**Films with (100) faces: surface energy and work function**

Below are the surface energy and work function of 11 films with (100) faces. The values are results of PBE calculations carried out with SIESTA 5.4.2.

```
crystal	crystal structure	film	surface energy (J/m²)	work function (eV)
La4BiSb(100)	I4mm	7.0 Å	0.9	2.1
Y2Sc2InN5(100)	C2/m	19.2 Å	2.7	2.6
HfTiN(100)	Pmn2_1	4.7 Å	2.5	3.0
SrCu2Sb2(100)	P4/nmm	6.9 Å	0.7	3.9
VWN2(100)	Imm2	8.5 Å	2.7	4.2
PdGe(100)	Pnma	5.9 Å	1.3	4.5
TiWO4(100)	Cmmm	6.7 Å	0.7	4.5
NiPtSi2(100)	Pmn2_1	5.3 Å	1.7	4.5
CoIrSi2(100)	P2_1	9.2 Å	2.4	4.6
VNi4Mo(100)	C2/m	6.3 Å	2.5	4.7
PdPtGe2(100)	Pmn2_1	3.7 Å	0.9	4.8
```

Of all crystals in the table, PdPtGe2(100) has the largest work function, at 4.8 eV. La4BiSb(100) has the smallest, at 2.1 eV. Comparing the surface energy with the work function for these crystals gives no clear relation. The 3 crystals that contain nitrogen have a mean work function of 3.3 eV. For the others, the mean is 4.2 eV.